## Table of band gap and effective electron mass: single layers

This entry records band gap and effective electron mass for 6 single layers. None of the values are measured: each comes from a PBEsol calculation in VASP 6.6.1. Before these calculations, all structures were relaxed with PBE.

\begin{tabular}{lrr}
\hline
crystal & band gap (eV) & electron mass (mₑ) \\
\hline
GaTe & 1.32 & 0.267 \\
Sn3Se5S & 0.82 & 0.328 \\
ScGeSbTe4 & 0.72 & 0.437 \\
ZrSn3S8 & 0.66 & 0.361 \\
Zr3Se5S & 0.54 & 0.378 \\
InGeSbTe4 & 0.38 & 0.235 \\
\hline
\end{tabular}

The effective electron mass is largest for ScGeSbTe4 (0.437 mₑ) and smallest for InGeSbTe4 (0.235 mₑ). Effective electron mass and band gap do not appear to be connected in any clear way across these crystals.